Calculated minimum optical phonon frequency, maximum zone-centre phonon frequency without LO shift, volume per atom and density of crystals of space group Cmc2_1

For 9 crystals of space group Cmc2_1 we calculated the minimum optical phonon frequency, maximum zone-centre phonon frequency without LO shift, volume per atom and density with MACE-MPA-0, running MACE, and the results are summarised below.

| crystal | min. optical phonon at Γ (cm⁻¹) | max. phonon at Γ, no LO shift (cm⁻¹) | volume per atom (Å³) | density (g/cm³) |
|---|---|---|---|---|
| Ge2N2O | 125 | 782 | 14.156 | 4.441 |
| Al2InN3 | 122 | 692 | 12.111 | 4.817 |
| WMo2N3 | 111 | 632 | 9.932 | 11.641 |
| Sc2ZrO5 | 109 | 697 | 13.962 | 3.882 |
| VMo2N3 | 107 | 577 | 9.650 | 8.169 |
| Sc2HfO5 | 88 | 708 | 13.718 | 5.272 |
| TaTlO4 | 63 | 865 | 14.517 | 8.566 |
| ScTaO4 | 61 | 956 | 13.033 | 6.156 |
| Mg3Zr2O7 | -94 | 689 | 11.908 | 4.269 |

Knowing the maximum zone-centre phonon frequency without LO shift of a crystal here says little about its minimum optical phonon frequency.

A negative frequency in this table marks an imaginary phonon mode, and a structure with one is not stable in this form.